**Calculated volume per atom and minimum direct gap of crystals that contain lead**

Below are the volume per atom and minimum direct gap of 12 crystals that contain lead. These were computed, not measured. We used PBE as run in GPAW 26.7.0. We did not calculate the mean atomic mass. We read it off the chemical formula.

| crystal | structure | mean atomic mass (u) | volume per atom (Å³) | minimum direct gap (eV) |
|---|---|---|---|---|
| ZrTiPb2O6 | I4mm | 64.95 | 14.147 | 2.883 |
| SrTiSnPbO6 | F-43m | 55.74 | 13.114 | 2.987 |
| CsPbF3 | Amm2 | 79.42 | 23.175 | 3.030 |
| HgSnPb4Se6 | P-3m1 | 135.16 | 28.557 | 0.291 |
| HfTiPb2O6 | Fm-3m | 73.68 | 13.438 | 2.518 |
| Cd3WPb3Sb2O14 | P321 | 70.01 | 18.040 | 2.488 |
| ZrAl2PbO6 | R32 | 44.84 | 10.803 | 2.798 |
| SrZrTiPbO6 | I-4 | 52.99 | 13.284 | 2.607 |
| ScTaPb2O6 | Pmm2 | 73.63 | 14.132 | 2.753 |
| CaPbO2 | Pmma | 69.82 | 16.767 | 1.513 |
| BaPbCl2F2 | R-3m | 75.57 | 26.903 | 3.549 |
| SrZrTiPbO6 | F-43m | 52.99 | 13.389 | 2.487 |

The largest volume per atom belonged to HgSnPb4Se6. It came to 28.557 Å³. The smallest belonged to ZrAl2PbO6, at 10.803 Å³. We saw a tendency in the table. Where the volume per atom was larger, the mean atomic mass was mostly higher too.

Compare CaPbO2 with HfTiPb2O6. The volume per atom of CaPbO2 was 16.767 Å³, that of HfTiPb2O6 was 13.438 Å³. The mean atomic mass came to 69.82 u and 73.68 u. So the mean atomic mass of CaPbO2 was lower, against the tendency. Among the crystals that contain oxygen, 9 in all, the volume per atom averaged 14.124 Å³. The remaining crystals averaged 26.212 Å³.